Here we have 6 crystals that contain magnesium. Their elastic constant C11, Young's modulus and density were computed with BLYP+D3(BJ), using SIESTA 5.4.2.

```
crystal	C11 (GPa)	Young's modulus (GPa)	density (g/cm³)
Mg3Bi2 (P-3m1)	70.9	52	6.07
Mg2ZnCdTe4 (P3m1)	60.4	34	4.75
Mg2ZnCdSe4 (P3m1)	75.7	43	4.37
Mg3Sb2 (P-3m1)	85.4	61	4.21
Mg3As2 (P-3m1)	116.5	83	3.67
Mg2Si (antifluorite)	136.1	127	2.09
```

The elastic constant C11 and the density tend to move in opposite directions: where the elastic constant C11 is higher, the density is mostly lower. The tendency does not hold for Mg3Bi2 compared with Mg2ZnCdTe4. Although the elastic constant C11 of Mg3Bi2 is higher, at 70.9 GPa against 60.4 GPa, its density of 6.07 g/cm³ is higher than the 4.75 g/cm³ of Mg2ZnCdTe4. Looking at the density, Mg3Bi2 sits at the top with 6.07 g/cm³, while Mg2Si is at the bottom with 2.09 g/cm³.